Results for crystals that contain tin: densities of states near the Fermi level

The table lists the densities of states near the Fermi level of 6 crystals that contain tin, calculated with revPBE in GPAW. The structures used here were obtained from an earlier relaxation with rev-vdW-DF2. Mean atomic masses follow from the composition and are not outputs of the calculations.

```
crystal    structure  mean atomic mass (u)  DOS within 0.2 eV of the Fermi level (states/eV per atom)
V2GeSnC2        P3m1                    53                                                       0.78
Sn2Te2SeS       P3m1                   101                                                       0.38
GeSnPb2C2       P3m1                   105                                                       0.22
CdSnTe2        P-6m2                   122                                                       0.17
Si2GeSnC2       P3m1                    45                                                       0.30
GeSn4C3         P3m1                    73                                                       0.23
```

- Among these crystals, the density of states near the Fermi level of V2GeSnC2 is highest, at 0.78 states/eV per atom. That of CdSnTe2 is lowest, at 0.17 states/eV per atom.
- Crystals with a higher mean atomic mass tend to have a lower density of states near the Fermi level.
- Compared with Si2GeSnC2, V2GeSnC2 has a higher mean atomic mass, 53 u against 45 u, and nevertheless a higher density of states near the Fermi level, 0.78 states/eV per atom against 0.30 states/eV per atom.

Some of the crystals considered here are hypothetical, and calculations of this type cannot show whether they can be prepared.